**Defect formation energy, outward shift of the neighbours and maximum shift of a host atom calculated for point defects in crystals that contain iridium**

We report here the defect formation energy, outward shift of the neighbours and maximum shift of a host atom of 12 point defects in crystals that contain iridium, as calculated at the SevenNet-0 level in SevenNet.

\begin{tabular}{lrrrrr}
\hline
crystal & crystal structure & defect & defect formation energy (eV) & mean outward shift of neighbours (Å) & max. shift of a host atom (Å) \\
\hline
Ir & fcc & Ir vacancy, cell of 26 atoms & 1.41 & 0.004 & 0.045 \\
Cu2Ir & CdI2 type & Ir vacancy, −1.5\% biaxial strain in the (0001) plane, cell of 26 atoms & 1.39 & -0.043 & 0.046 \\
TiIrO4 & Cmmm & Ti-on-Ir antisite, cell of 24 atoms & -7.03 & -0.028 & 0.066 \\
ScIr2 & cubic Laves & Ir vacancy, cell of 23 atoms & 1.51 & -0.079 & 0.082 \\
Al6Co2Ni3Ir & I4/mmm & Al-on-Ni antisite (14-fold site), cell of 24 atoms & 0.70 & 0.057 & 0.107 \\
RhIrO4 & Cmmm & O vacancy (next to 2 Ir and 1 Rh), cell of 23 atoms & 2.66 & 0.118 & 0.177 \\
CaIrO3 & Cmcm & O vacancy (5-fold site), cell of 29 atoms & 2.92 & 0.097 & 0.177 \\
Ti2CoIr & P4/mmm & Co vacancy, cell of 31 atoms & 0.84 & -0.040 & 0.189 \\
NiIr2Si6 & I4/mmm & Ni vacancy, cell of 35 atoms & 1.67 & -0.151 & 0.217 \\
IrBiO4 & C2/c & Bi-on-Ir antisite, cell of 36 atoms & 0.17 & 0.181 & 0.292 \\
Al2Ir & P4/mmm & Ir-on-Al antisite, cell of 24 atoms & -0.56 & -0.176 & 0.648 \\
Sr3Ir2O7 & Ccce & Ir vacancy, cell of 47 atoms & 0.25 & 0.050 & 0.678 \\
\hline
\end{tabular}

For the crystals in the table, the outward shift of the neighbours and the defect formation energy appear to be unrelated. At 0.181 Å, the outward shift of the neighbours of the Bi-on-Ir antisite in IrBiO4 is the largest in the set. The smallest value, -0.176 Å, belongs to the Ir-on-Al antisite in Al2Ir. The energies given are for neutral defects, with the pure elements serving as the source and sink of atoms.